Computed density, volume per atom and minimum direct gap for crystals of space group P4_2/mnm

We calculated the density, volume per atom and minimum direct gap of 7 crystals of space group P4_2/mnm with r2SCAN+D3(BJ)-ATM in the unnamed plane-wave code and list the results below. The mean atomic mass is independent of the calculations, being determined by the formula.

```
crystal	mean atomic mass (u)	density (g/cm³)	volume per atom (Å³)	minimum direct gap (eV)
SnO2	50.2	6.9	12.0	1.824
CdO	64.2	6.3	16.8	0.184
ZnO	40.7	5.5	12.3	1.219
CdSe	95.7	5.3	29.9	1.237
ZnSe	72.2	5.1	23.6	2.058
Li2TiF6	19.5	3.1	10.4	5.109
MgO	20.2	2.7	12.2	4.215
```

The minimum direct gap ranges from 0.184 eV for CdO to 5.109 eV for Li2TiF6. Crystals with a larger minimum direct gap tend to have a lower density. Compared with ZnO, SnO2 has a larger minimum direct gap (1.824 eV against 1.219 eV) but a higher density (6.9 g/cm³ against 5.5 g/cm³), contrary to the trend.